The volume per atom and density of crystals that contain molybdenum

Calculations with rVV10 in the unnamed code give the volume per atom and density of the 12 crystals that contain molybdenum listed below. Unlike the other columns, the mean atomic mass comes from the chemical formula, not from the calculations.

```
crystal    structure  volume per atom (Å³)  mean atomic mass (u)  density (g/cm³)
In8MoSe6S       P3m1                 29.38                  95.0              5.4
ZrMoTe4       P2_1/m                 28.78                 116.3              6.7
HfMo3Te8          Pm                 27.16                 123.9              7.6
MoSe3           Cmcm                 25.43                  83.2              5.4
WMoTe2Se2       P3m1                 23.88                 115.5              8.0
Zr2MoSnS8       P2/m                 22.72                  54.5              4.0
WMo3Te4S4       P3m1                 22.25                  92.5              6.9
WMoSe4          Pmma                 21.37                  99.3              7.7
MoSe2      CdI2 type                 21.22                  84.6              6.6
TiMoSe2S2       P3m1                 20.52                  61.0              4.9
Pt2MoS6         C2/m                 20.43                  75.4              6.1
MoS2             R3m                 18.46                  53.4              4.8
```

In general, the mean atomic mass is higher where the volume per atom is larger, though not in every case. MoSe3 and WMoSe4 go against the tendency. With 25.43 Å³ against 21.37 Å³, the volume per atom of MoSe3 is larger, while its mean atomic mass, 83.2 u, is lower than that of WMoSe4, 99.3 u.